**Crystals of space group P-1, maximum atomic spin moments**

Table of maximum atomic spin moments, calculated with r2SCAN in VASP, covering 16 crystals of space group P-1. All crystal structures had first been relaxed with PBE+U. Mean atomic mass comes straight from the formula, not from the calculations.

```
crystal      max. spin moment of an atom (μB)  mean atomic mass (u)
La5NiRe3O16                               1.6                  62.7
Rb4CoO3                                   2.5                  56.1
Rb3VMn2O6                                 3.7                  42.8
KGa3NiO6                                  1.7                  36.6
MnCuMo2O8                                 4.4                  36.5
K6CoGe2O8                                 2.6                  33.3
MnCo7O12                                  4.5                  33.0
NbCr3O7                                   3.0                  32.8
TiMnMoO7                                  2.8                  31.1
KMn6Cr2O16                                3.0                  29.1
V6Mn2NiO18                                4.4                  28.2
MnCu2S3O9                                 4.5                  28.1
RbFeB3O6                                  3.6                  24.5
V2CoP4O14                                 2.7                  24.2
Li5V6O12                                  1.8                  23.1
CaVB2O6                                   1.0                  20.9
```

The 7 crystals that contain manganese have a mean maximum atomic spin moment of 3.9 μB, the others one of 2.3 μB. Between the maximum atomic spin moment and the mean atomic mass there is no clear connection in this set.